# Calculated band gaps for crystals of space group P4mm

GPAW calculations at the HSE06@PBE level gave the band gaps of the 10 crystals of space group P4mm listed here. All calculations use structures relaxed earlier with PBEsol. Mean atomic masses are taken from the formula and were not calculated.

| crystal | band gap (eV) | mean atomic mass (u) |
|---|---|---|
| K3TaNb2O9 | 3.4 | 42 |
| Ca2TaGaN4 | 2.1 | 48 |
| Ta3SbO10 | 3.2 | 59 |
| Sr2TaGaN4 | 2.1 | 60 |
| Ba2BrClF2 | 6.3 | 71 |
| ZrSnPb2O6 | 3.5 | 72 |
| SrHfS3 | 1.6 | 72 |
| Ba2TaGaN4 | 2.1 | 73 |
| HfSnPb2O6 | 3.5 | 81 |
| BaHfS3 | 1.5 | 82 |

Band gap and mean atomic mass show no clear relation in this table.